The formation energy, volume per atom and density of 9 crystals that contain nitrogen were computed with r2SCAN+rVV10 in the unnamed code. The table collects the results. The mean atomic mass is not a calculated result. It follows from the formula.

```
crystal            formation energy (eV/atom)  volume per atom (Å³)  density (g/cm³)  mean atomic mass (u)
Ta2CN (Cmc2_1)                          -0.89                11.032             14.6                  97.0
ZnSn4PbN2 (P-6m2)                        0.33                20.414              7.9                  96.9
Ti4ZnPbN2 (P-6m2)                       -1.11                13.890              7.4                  61.5
ZnGe4PbN2 (P-6m2)                        0.38                17.595              7.0                  73.9
BaPbNCl (Pmm2)                          -0.78                26.659              6.1                  98.5
ZnSi4PbN2 (P-6m2)                        0.17                16.267              5.3                  51.6
InB2N3 (P-6m2)                           0.05                11.452              4.3                  29.7
ScB2N3 (P-6m2)                          -0.41                 9.950              3.0                  18.1
AlB2N3 (P-6m2)                          -0.64                10.486              2.4                  15.1
```

The largest volume per atom in the table is that of BaPbNCl, 26.659 Å³. The smallest is that of ScB2N3, 9.950 Å³. Crystals with a larger volume per atom mostly have a higher mean atomic mass as well. An exception is ZnSi4PbN2. Its volume per atom is larger than that of Ta2CN (16.267 Å³ against 11.032 Å³), but its mean atomic mass is lower: 51.6 u against 97.0 u. The mean volume per atom is 18.965 Å³ over the 5 crystals that contain lead and 10.730 Å³ over the remaining ones.